Calculations were carried out with VASP 6.6.1 at the LAK level for 9 crystals that contain lutetium. The band gap and effective hole mass obtained are listed below. The geometries used were obtained from a preceding relaxation with PBEsol.

\begin{tabular}{lrrr}
\hline
crystal & structure & band gap (eV) & hole mass (mₑ) \\
\hline
LuGa2InO6 & P-3m1 & 2.82 & 2.124 \\
LiLu4GaS8 & F-43m & 1.31 & 0.607 \\
Lu2MgO4 & I4/mmm & 4.05 & 1.354 \\
LuGaO3 & P6\_3/mmc & 3.57 & 1.123 \\
LuYSi2O7 & C2 & 5.49 & 2.598 \\
LiLu4ScS8 & F-43m & 2.70 & 0.789 \\
LiLu4InS8 & F-43m & 1.69 & 0.621 \\
LiLu4AlS8 & F-43m & 2.03 & 0.653 \\
LuVSe4 & I4\_1/amd & 0.60 & 0.838 \\
\hline
\end{tabular}

The effective hole mass ranges from 0.607 mₑ for LiLu4GaS8 to 2.598 mₑ for LuYSi2O7. The effective hole mass and the band gap are found to rise together in most cases.

LuVSe4 goes against this: its effective hole mass is larger than that of LiLu4InS8 (0.838 mₑ against 0.621 mₑ), yet its band gap is smaller (0.60 eV against 1.69 eV). The series LiLu4AlS8 0.653 mₑ, LiLu4GaS8 0.607 mₑ, LiLu4InS8 0.621 mₑ, where one element is successively replaced by the one below it in the same group, shows no steady trend in the effective hole mass.